Calculations with PBE+SOC in FLEUR MaX-R8.1 give the density of states near the Fermi level and Fermi velocity of the 8 crystals that contain lithium shown in the table. Structural relaxation preceded the calculations and was done with PBEsol. Unlike the other quantities, the mean atomic mass is taken from the formula rather than calculated.

| crystal | DOS within 0.2 eV of the Fermi level (states/eV per atom) | mean Fermi velocity (×10⁵ m/s) | mean atomic mass (u) |
|---|---|---|---|
| Li2CdPb (Heusler) | 0.2 | 11.0 | 83.37 |
| Li2Pt (P6/mmm) | 0.2 | 7.5 | 69.65 |
| Li2MgPb (Heusler) | 0.3 | 8.0 | 61.35 |
| NaLi2Pb (Heusler) | 0.4 | 5.9 | 61.02 |
| LiCd (Fd-3m) | 0.3 | 10.3 | 59.67 |
| LiTi2 (I4/mmm) | 0.8 | 3.0 | 34.22 |
| Li2TiAl (Heusler) | 0.6 | 3.4 | 22.18 |
| LiSi2 (CdI2 type) | 0.4 | 5.6 | 21.04 |

A higher Fermi velocity tends to go with a lower density of states near the Fermi level. LiCd departs from this: its Fermi velocity is higher than that of Li2Pt (10.3 ×10⁵ m/s against 7.5 ×10⁵ m/s), yet its density of states near the Fermi level is higher (0.3 states/eV per atom against 0.2 states/eV per atom).